Computed values: formation energy and volume per atom of crystals of four elements

The table below lists the formation energy and volume per atom of 17 crystals of four elements, all calculated with PBE+D3(BJ) in VASP.

\begin{tabular}{lrrr}
\hline
crystal & structure & formation energy (eV/atom) & volume per atom (Å³) \\
\hline
ScVSe2O2 & P-6m2 & -1.254 & 14.7 \\
Ti2ReMoS8 & P3m1 & -0.977 & 17.7 \\
InBSbN & Cm & 0.387 & 18.2 \\
ReW3Se3S5 & P3m1 & -0.645 & 18.3 \\
ZrMoPBr & Pmm2 & -0.642 & 18.5 \\
NbVAs2Br2 & Cm & -0.420 & 20.7 \\
TaMoTe2S2 & Cm & -0.641 & 21.4 \\
ZrNb2WSe8 & Imm2 & -0.816 & 21.5 \\
HfTiSe3S & Pm & -1.290 & 21.8 \\
ZrTaTeS3 & Pm & -1.176 & 21.9 \\
NbSn3Se4S4 & P3m1 & -0.350 & 22.2 \\
InCuP2Se6 & P-31c & -0.188 & 22.7 \\
TiMoTe3S & P3m1 & -0.614 & 23.1 \\
ZrTiSn3Se10 & Cm & -0.655 & 24.4 \\
Ga3In3Se4S2 & Cm & -0.533 & 25.7 \\
Sn2Te2SeS & Cm & -0.243 & 27.1 \\
Ca6Sb3Br2Cl & P31m & -1.464 & 34.3 \\
\hline
\end{tabular}

It is worth checking whether volume per atom and formation energy are related. For these crystals, no clear link can be seen. A quick scan shows that the formation energy ranges from -1.464 eV/atom for Ca6Sb3Br2Cl up to 0.387 eV/atom for InBSbN.